## Maximum atomic spin moment and maximum gap near the Fermi level, calculated for point defects in crystals that contain selenium

Below are 9 point defects in crystals that contain selenium with their maximum atomic spin moment and maximum gap near the Fermi level. All values were calculated with LDA using CP2K. Structures come from an earlier relaxation with PBEsol.

```
crystal      crystal structure                                                                       defect  max. spin moment of an atom (μB)  max. gap near the Fermi level (eV)
NaCrSe2                   R-3m                                                 Na vacancy, cell of 27 atoms                               3.3                               0.617
MoTeSe                       –                                   Mo-on-Se antisite, sheet, cell of 36 atoms                               1.3                               0.639
Al2SeS                       –                                            As-doped, sheet, cell of 32 atoms                               0.5                               1.206
K2Se                    I4/mmm  Se-on-K antisite, +1.5% biaxial strain in the (001) plane, cell of 24 atoms                               0.4                               1.254
VTl3Se4                  I-43m                                                                     6.25% As                               0.3                               1.069
ZnSe               zinc blende                                                   Ga-doped, cell of 32 atoms                               0.3                               0.846
CaSeO4                  I4_1/a                                                 Ca vacancy, cell of 23 atoms                               0.3                               3.113
Na2H6SeSO10                 P1                                   Na vacancy (site 1 of 2), cell of 39 atoms                               0.2                               3.859
AlGa5Se3S3                   –      Se-on-Ga antisite (next to 1 Al, 2 S and 1 Se), sheet, cell of 36 atoms                               0.2                               1.415
```

As a tendency, a larger maximum atomic spin moment goes with a smaller maximum gap near the Fermi level. For As-doped Al2SeS and Ga-doped ZnSe the order is different: As-doped Al2SeS has the larger maximum atomic spin moment (0.5 μB versus 0.3 μB), while its maximum gap near the Fermi level (1.206 eV) is larger than that of Ga-doped ZnSe (0.846 eV). The largest maximum gap near the Fermi level belongs to the Na vacancy in Na2H6SeSO10 and the smallest maximum gap near the Fermi level to the Na vacancy in NaCrSe2.